The table lists the distance to the site's neighbours and change in volume per atom of 18 point defects in crystals that contain tin, calculated with MACE-MPA-0+D3(BJ) in MACE.

```
crystal    crystal structure                                                                defect  mean distance to neighbours (Å)  change in volume (%)
Si5SnC6                 P3m1                                             P-doped, cell of 36 atoms                             1.83                -0.353
NiSnF6                   R-3                                            Pt-doped, cell of 32 atoms                             1.97                -1.253
SnO2                  rutile                                                              6.25% Pd                             2.04                -0.567
SnC              zinc blende                                            Al-doped, cell of 32 atoms                             2.05                -1.922
ZnSn3O4                 I4mm                                                              8.33% Sb                             2.08                -1.151
TiSnO4                 I-4m2                                            In-doped, cell of 30 atoms                             2.15                 1.723
HfSi2SnO8              I-4m2                                            Al-doped, cell of 48 atoms                             2.18                -1.653
BaSnF4                P4/nmm                                            Bi-doped, cell of 24 atoms                             2.23                 0.645
HfSnS4                  P3m1                                                                 25% P                             2.59                -0.430
Sn3Se4S2               P-3m1                                                                 25% P                             2.59                -2.613
ZrSnSe2S2               P3m1                                            Sb-doped, cell of 24 atoms                             2.65                 0.173
ZrNiSn          half-Heusler                                                                25% Cu                             2.65                 0.388
TiNiSn                 I-4m2  Au-doped, +0.75% biaxial strain in the (001) plane, cell of 24 atoms                             2.70                 1.669
TiSnSeS3                P3m1                                            Bi-doped, cell of 24 atoms                             2.75                 1.671
Sn3SeS5                 P3m1                                            Br-doped, cell of 36 atoms                             2.87                 2.084
ZrSnSeS3                P3m1                                            Sb-doped, cell of 24 atoms                             2.89                 0.461
Sn2SeS3                 P3m1                      16.7% Br, −1% biaxial strain in the (0001) plane                             2.95                 2.009
Sn4Se3S5                  Cm                                             I-doped, cell of 24 atoms                             3.04                 3.177
```

Crystals with a larger distance to the site's neighbours tend to have a larger change in volume per atom. Sn3Se4S2 with 25% P and P-doped Si5SnC6 run against this tendency. Although the distance to the site's neighbours of Sn3Se4S2 with 25% P is larger, 2.59 Å as against 1.83 Å, its change in volume per atom (-2.613 %) is smaller than that of P-doped Si5SnC6 (-0.353 %). Of the crystals in the table, 3 contain titanium. Their mean change in volume per atom is 1.688 %, against -0.067 % for the remaining crystals.